# Mean nearest-neighbour distance and density of states near the Fermi level of films that contain nitrogen

The following table collects calculated values of the mean nearest-neighbour distance and density of states near the Fermi level for 7 films that contain nitrogen. Each value was obtained with r2SCAN+D3(BJ), as implemented in the unnamed plane-wave code.

\begin{tabular}{lrrrr}
\hline
crystal & crystal structure & film & mean nearest-neighbour distance (Å) & DOS within 0.2 eV of the Fermi level (states/eV per atom) \\
\hline
TiMoN(110) & I4\_1md & 7.4 Å & 1.98 & 0.773 \\
Ti6NO2(11-20) & P-31m & 7.7 Å & 2.03 & 1.220 \\
WMoN2(10-10) & P-3m1 & 7.3 Å & 2.09 & 0.355 \\
NbN(11-20) & NiAs type & 6.0 Å & 2.07 & 0.552 \\
Sc2VN3(10-10) & P-3m1 & 5.3 Å & 1.99 & 0.438 \\
Sr2N(11-20) & R-3m & 9.5 Å & 2.42 & 0.350 \\
Hf4N3(100) & I4/mmm & 11.2 Å & 2.21 & 0.417 \\
\hline
\end{tabular}

The mean nearest-neighbour distance and the density of states near the Fermi level tend to move in opposite directions. The tendency does not hold for Ti6NO2(11-20) and TiMoN(110). Of the two, Ti6NO2(11-20) has the larger mean nearest-neighbour distance, at 2.03 Å compared with 1.98 Å. Its density of states near the Fermi level, however, is higher: 1.220 states/eV per atom compared with 0.773 states/eV per atom. The mean nearest-neighbour distance ranges from 1.98 Å for TiMoN(110) to 2.42 Å for Sr2N(11-20).